**Point defects in crystals that contain aluminium, defect formation energy and density of states near the Fermi level**

This table holds the calculated defect formation energy and density of states near the Fermi level of 12 point defects in crystals that contain aluminium. The calculations were done in CP2K 2026.2 at the PBEsol level.

| crystal | crystal structure | defect | defect formation energy (eV) | DOS within 0.4 eV of the Fermi level (states/eV per atom) |
|---|---|---|---|---|
| Zr6Al2Fe | P-62m | Al vacancy, cell of 26 atoms | 2.60 | 1.121 |
| AlRu | CsCl type | Al-on-Ru antisite, cell of 32 atoms | -1.01 | 0.642 |
| AlPt3 | P4/mbm | Al vacancy, cell of 31 atoms | 1.19 | 0.627 |
| La2Al3Si | P-6m2 | Si vacancy, cell of 23 atoms | 2.28 | 0.581 |
| CaAl2 | cubic Laves | Al vacancy, cell of 23 atoms | 1.48 | 0.497 |
| TiAl2Mo3C2 | P3m1 | Ti vacancy, cell of 31 atoms | 4.59 | 0.496 |
| Zr4AlInN2 | P-6m2 | In vacancy, −2% biaxial strain in the (0001) plane, cell of 31 atoms | 2.78 | 0.465 |
| Al4CuRu | P4/mmm | Ru-on-Al antisite, cell of 24 atoms | 0.84 | 0.410 |
| TaNbAl6 | C2/m | Al vacancy (next to 8 Al, 3 Nb and 1 Ta), cell of 23 atoms | 2.80 | 0.384 |
| Al3Cu | P-3m1 | Al vacancy (next to 9 Al and 3 Cu), cell of 35 atoms | 0.85 | 0.362 |
| Al10WMo | P312 | Al vacancy (site 2 of 5), cell of 35 atoms | 2.02 | 0.284 |
| AlB2As2P | P3m1 | B-on-Al antisite (site 2 of 2), cell of 48 atoms | 0.08 | 0.103 |

The Ti vacancy in TiAl2Mo3C2 has the highest defect formation energy of all entries (4.59 eV), while the Al-on-Ru antisite in AlRu has the lowest (-1.01 eV). Knowing the defect formation energy of a crystal here does not tell you much about its density of states near the Fermi level. We treat neutral defects only, with energies for atoms exchanged with the pure elements.